Table of effective electron mass and minimum direct gap for single layers

Calculations with LDA in PySCF 2.15.1 give the effective electron mass and minimum direct gap of the 16 single layers listed below. The geometries are those obtained by relaxing each crystal with PBE+D3(BJ).

```
crystal      electron mass (mₑ)  minimum direct gap (eV)
BiSbTe3                    0.09                    0.995
ZrAsBr                     1.60                    1.723
Sn3Se4S2                   0.32                    1.203
MoS2                       0.46                    1.805
HfS3                       0.38                    1.068
BiTeCl                     0.14                    1.829
GaInSe3                    0.14                    0.334
PtSnS4                     0.51                    1.773
BiSb3Te4Se2                0.10                    1.000
SnS2                       0.36                    1.745
AuI                        1.21                    2.003
AuAsP2Se7                  0.24                    0.687
CdI2                       0.46                    2.551
Bi2Sb2Te5Se                0.10                    1.033
Sb2TeSeS                   0.10                    1.045
Bi2S3                      0.28                    1.403
```

ZrAsBr has the largest effective electron mass in the table, 1.60 mₑ, and BiSbTe3 has the smallest, at 0.09 mₑ. There is a tendency for the minimum direct gap to be larger in crystals whose effective electron mass is larger.

The tendency does not hold for HfS3 and BiTeCl. The effective electron mass of HfS3 is larger (0.38 mₑ against 0.14 mₑ), but its minimum direct gap is smaller (1.068 eV against 1.829 eV). Averaged over the 5 crystals that contain tellurium, the effective electron mass is 0.11 mₑ. For the remaining crystals it is 0.54 mₑ.